We ran PBE calculations in Quantum ESPRESSO for 12 crystals of space group I-42d that contain nitrogen and report their band gap and formation energy in the following table.

| crystal | band gap (eV) | formation energy (eV/atom) |
|---|---|---|
| MgSnN2 | 1.00 | -0.3300 |
| BeSiN2 | 3.57 | -1.2194 |
| Hf2SiN4 | 1.62 | -1.3933 |
| MgHfN2 | 2.53 | -1.2912 |
| HfSi2N4 | 3.01 | -1.1374 |
| Ti2SiN4 | 1.20 | -1.1526 |
| Si2GeN4 | 3.11 | -0.6563 |
| MgSiN2 | 3.48 | -1.1479 |
| Zr2SiN4 | 1.42 | -1.3197 |
| Ge2SiN4 | 2.37 | -0.3151 |
| ZrSi2N4 | 2.78 | -1.1098 |
| Si2PbN4 | 0.82 | -0.2426 |

The highest formation energy belongs to Si2PbN4, at -0.2426 eV/atom. The lowest belongs to Hf2SiN4, at -1.3933 eV/atom. Sorting by the band gap does not put the formation energy in any recognisable order here. The mean formation energy is -1.2740 eV/atom among the 3 crystals that contain hafnium and -0.8326 eV/atom among all others. The series Ti2SiN4 -1.1526 eV/atom, Zr2SiN4 -1.3197 eV/atom, Hf2SiN4 -1.3933 eV/atom replaces one element by the next heavier member of its group, and the formation energy drops each time.